**A table of hafnium vacancies with their outward shift of the neighbours and density of states near the Fermi level**

Here we collect 8 hafnium vacancies together with their outward shift of the neighbours and density of states near the Fermi level. Every value was calculated with r2SCAN, using VASP 6.6.1.

| crystal | crystal structure | defect | mean outward shift of neighbours (Å) | DOS within 0.4 eV of the Fermi level (states/eV per atom) |
|---|---|---|---|---|
| Hf2CN | P2/m | Hf vacancy (site 4 of 4), cell of 23 atoms | 0.1 | 0.14 |
| Zr2HfCN2 | P3m1 | Hf vacancy, cell of 23 atoms | 0.1 | 0.17 |
| HfTaC2 | R-3m | Hf vacancy, cell of 27 atoms | 0.1 | 0.18 |
| HfC | rock salt | Hf vacancy, cell of 31 atoms | 0.1 | 0.23 |
| HfTiN2 | P4/mmm | Hf vacancy, cell of 31 atoms | 0.0 | 0.36 |
| ZrHfTa2Si4 | Pmm2 | Hf vacancy, cell of 31 atoms | -0.1 | 0.50 |
| Hf4Al3 | P6/mmm | Hf vacancy (15-fold site), cell of 27 atoms | 0.0 | 0.59 |
| Hf3Si2 | P4/mbm | Hf vacancy (6-fold site), cell of 29 atoms | 0.0 | 0.61 |

If we compare two crystals, the one with the larger outward shift of the neighbours will in most cases have the lower density of states near the Fermi level. The Hf vacancy in Hf3Si2 and the Hf vacancy in ZrHfTa2Si4 go against the tendency. Although the outward shift of the neighbours of the Hf vacancy in Hf3Si2 is larger (0.0 Å versus -0.1 Å), its density of states near the Fermi level is higher than that of the Hf vacancy in ZrHfTa2Si4 (0.61 states/eV per atom versus 0.50 states/eV per atom). Of all the crystals in the table, the Hf vacancy in Hf3Si2 has the highest density of states near the Fermi level, 0.61 states/eV per atom, and the Hf vacancy in Hf2CN the lowest, 0.14 states/eV per atom.